**Crystals that contain selenium and their band gaps**

The band gaps of 12 crystals that contain selenium follow. They were calculated with GPAW 26.7.0, using PBE+D3. The geometries come from an earlier relaxation with PBEsol. The mean atomic mass is not a calculated result. It follows from the formula.

| crystal | structure | mean atomic mass (u) | band gap (eV) |
|---|---|---|---|
| SnSe2 | I4/m | 92.2 | 0.00 |
| HgSe | zinc blende | 139.8 | 0.00 |
| Hg2TeSe | R3m | 151.9 | 0.00 |
| Lu2GaInSe6 | P-6m2 | 100.8 | 0.00 |
| Cd2TeSe | R3m | 107.8 | 0.29 |
| Zn4Se3O | P-43m | 64.3 | 0.36 |
| CdSe | zinc blende | 95.7 | 0.63 |
| ZnCdSe2 | P3m1 | 83.9 | 0.76 |
| LaLuMgSe4 | I4mm | 93.4 | 1.07 |
| MgCdSe2 | I-42d | 73.7 | 1.61 |
| Be2TeSe | P-4m2 | 56.1 | 3.31 |
| Be4TeSe3 | P-43m | 50.1 | 3.71 |

There is a negative tendency. Where the band gap is larger, the mean atomic mass is mostly lower. Not every pair fits. For LaLuMgSe4 the band gap is 1.07 eV and the mean atomic mass is 93.4 u. For Zn4Se3O they are 0.36 eV and 64.3 u. The mean atomic mass of LaLuMgSe4 is higher, although its band gap is larger. Likewise, the band gap of Cd2TeSe, 0.29 eV, is larger than that of SnSe2, 0.00 eV. The mean atomic mass of Cd2TeSe is higher, however: 107.8 u compared with 92.2 u. Crystals that contain tellurium: 4 entries, mean band gap 1.83 eV. All others: mean band gap 0.55 eV.